### Computed formation energy and mean nearest-neighbour distance for crystals that contain lead

Here we have 17 crystals that contain lead, and for each one the table lists the formation energy and mean nearest-neighbour distance, all calculated with rVV10 in the unnamed code.

```
crystal       structure  formation energy (eV/atom)  mean nearest-neighbour distance (Å)
Si4Ge4Pb3C3         R3m                      0.4890                                 2.27
SiSnPbC            P3m1                      0.4128                                 2.37
Si6GeSn2PbC6         Pm                      0.3041                                 2.03
Si4Ge2PbC3         P3m1                      0.1588                                 2.12
AgPbSeBr         P4/nmm                     -0.1368                                 2.78
Ni2Pb2Te5         P-3m1                     -0.1474                                 2.84
GePbSe3            P3m1                     -0.2059                                 2.80
WPbSe2S2             Cm                     -0.3414                                 2.52
PbBi2Te2S2         R-3m                     -0.4383                                 3.05
SnPb3Te2Se2          Pm                     -0.4421                                 3.07
Pb2SeS           Pmn2_1                     -0.6287                                 3.02
TiSnPb2S6            Pm                     -0.7343                                 2.49
MgPbS2            P-6m2                     -0.8453                                 2.56
MgCd2Pb3O6         Imm2                     -1.2731                                 2.22
SnPbO2             P4mm                     -1.3534                                 2.28
TiRuPb2O6        P4/mmm                     -1.8243                                 2.14
SrZrSnPbO6        F-43m                     -2.5240                                 2.24
```

As for formation energy and mean nearest-neighbour distance, I can't see a clear link between them in these numbers. If we look down the formation energy column, Si4Ge4Pb3C3 has the highest formation energy, 0.4890 eV/atom, while SrZrSnPbO6 has the lowest formation energy, -2.5240 eV/atom.